**Change in volume per atom and distance to the site's neighbours of point defects in crystals that contain palladium: calculated values**

The table lists the change in volume per atom and distance to the site's neighbours of 15 point defects in crystals that contain palladium, calculated with PET-OMat-S in UPET.

```
crystal     crystal structure                      defect  change in volume (%)  mean distance to neighbours (Å)
PdS                    P4_2/m  Sb-doped, cell of 32 atoms                 2.181                            2.561
Li2MgMnPd4               R-3m                    6.25% In                 1.799                            2.889
Fe6PdPt                P4/mmm  Pb-doped, cell of 32 atoms                 1.635                            2.724
CoNiPd                   P3m1                      25% Mn                 1.528                            2.619
LaPd2As2               I4/mmm  Au-doped, cell of 25 atoms                 1.099                            2.643
NiPd5Te6                P-3m1                    16.7% Bi                 0.921                            2.842
K2PdBr4                P4/mmm                    12.5% Sb                 0.885                            2.762
PdPt2IrSi4                 Pm                    12.5% Al                 0.726                            2.645
FePd                     R-3m  Ru-doped, cell of 32 atoms                 0.439                            2.714
Pd3Sn              Cu3Au type  Sb-doped, cell of 32 atoms                 0.069                            2.856
La3Pd3As4               I-43d                    8.33% Zn                -0.029                            2.833
Pd2SiGe                  P4mm  Ga-doped, cell of 32 atoms                -0.311                            2.610
Pd                        fcc                     3.7% Cu                -0.784                            2.753
LiPd2Ge               Heusler  Co-doped, cell of 32 atoms                -1.260                            2.560
CoPd2IrAs2             Pmn2_1                      25% Ni                -2.293                            2.834
```

Of all entries, Sb-doped PdS has the largest change in volume per atom (2.181 %). The smallest belongs to CoPd2IrAs2 with 25% Ni (-2.293 %). In this table, the distance to the site's neighbours and the change in volume per atom show no clear relation.